Work function and density of states near the Fermi level across films with (110) faces

Here we have 14 films with (110) faces, and for each one the table lists the work function and density of states near the Fermi level, all calculated with PBEsol in Quantum ESPRESSO 7.5.

```json
[
  {"crystal": "LaSe(110)", "crystal structure": "rock salt", "film": "12.8 Å", "work function (eV)": 2.456, "DOS within 0.2 eV of the Fermi level (states/eV per atom)": 0.531},
  {"crystal": "BaMnAu2(110)", "crystal structure": "P4/mmm", "film": "9.7 Å", "work function (eV)": 2.668, "DOS within 0.2 eV of the Fermi level (states/eV per atom)": 0.673},
  {"crystal": "LaCd(110)", "crystal structure": "–", "film": "11 Å, Cd at the surface", "work function (eV)": 2.973, "DOS within 0.2 eV of the Fermi level (states/eV per atom)": 1.140},
  {"crystal": "HfCoSi(110)", "crystal structure": "half-Heusler", "film": "8.1 Å", "work function (eV)": 3.845, "DOS within 0.2 eV of the Fermi level (states/eV per atom)": 0.743},
  {"crystal": "TaC(110)", "crystal structure": "zinc blende", "film": "11.9 Å", "work function (eV)": 4.160, "DOS within 0.2 eV of the Fermi level (states/eV per atom)": 0.389},
  {"crystal": "ScVGe4(110)", "crystal structure": "F222", "film": "4.3 Å", "work function (eV)": 4.165, "DOS within 0.2 eV of the Fermi level (states/eV per atom)": 0.630},
  {"crystal": "WSi2(110)", "crystal structure": "I4/mmm", "film": "13.6 Å", "work function (eV)": 4.413, "DOS within 0.2 eV of the Fermi level (states/eV per atom)": 0.442},
  {"crystal": "Al2CuAg(110)", "crystal structure": "P4mm", "film": "5.9 Å", "work function (eV)": 4.460, "DOS within 0.2 eV of the Fermi level (states/eV per atom)": 0.384},
  {"crystal": "CoNiSi2(110)", "crystal structure": "Pmc2_1", "film": "8.2 Å", "work function (eV)": 4.538, "DOS within 0.2 eV of the Fermi level (states/eV per atom)": 0.415},
  {"crystal": "Cu(110)", "crystal structure": "fcc", "film": "3.8 Å", "work function (eV)": 4.613, "DOS within 0.2 eV of the Fermi level (states/eV per atom)": 0.369},
  {"crystal": "AlRu2Mo(110)", "crystal structure": "Heusler", "film": "6.4 Å", "work function (eV)": 4.760, "DOS within 0.2 eV of the Fermi level (states/eV per atom)": 0.690},
  {"crystal": "AlCu2Au(110)", "crystal structure": "Pmmm", "film": "6.6 Å", "work function (eV)": 4.877, "DOS within 0.2 eV of the Fermi level (states/eV per atom)": 0.361},
  {"crystal": "V(110)", "crystal structure": "bcc", "film": "8.4 Å", "work function (eV)": 4.899, "DOS within 0.2 eV of the Fermi level (states/eV per atom)": 1.581},
  {"crystal": "AuPt(110)", "crystal structure": "P4/mmm", "film": "9.9 Å", "work function (eV)": 5.686, "DOS within 0.2 eV of the Fermi level (states/eV per atom)": 0.897}
]
```

There is no obvious connection in this table between the work function of a crystal and its density of states near the Fermi level.